### Calculated mean nearest-neighbour distance and work function of films with (010) faces

For 11 films with (010) faces, the mean nearest-neighbour distance and work function given below were calculated at the PBE level using VASP.

```
crystal,crystal structure,film,mean nearest-neighbour distance (Å),work function (eV)
Pt2SiGe(010),Pmc2_1,6.1 Å,2.384,4.75
Nb3CN2(010),Immm,6.6 Å,2.138,3.22
TiTa3NbC5(010),Imm2,8.9 Å,2.137,3.60
Al3CoNi2(010),Cmmm,18.4 Å,2.467,4.83
Ni2Pd2PtSi2Ge(010),–,"12 Å, Pt at the surface",2.372,4.94
Ni2PI(010),Cm,3.7 Å,2.216,4.69
BaSb2(010),C2/m,7.7 Å,3.132,3.28
NiPtGe2(010),Pmc2_1,18.2 Å,2.423,4.70
ZrTiSi4(010),Amm2,3.6 Å,2.434,4.52
BiSb(010),P2_1/m,8.9 Å,2.951,4.11
ReW(010),–,"9 Å, Re at the surface",2.662,5.01
```

Comparing mean nearest-neighbour distance with work function across the table reveals no clear trend. The mean nearest-neighbour distance ranges from 2.137 Å for TiTa3NbC5(010) to 3.132 Å for BaSb2(010).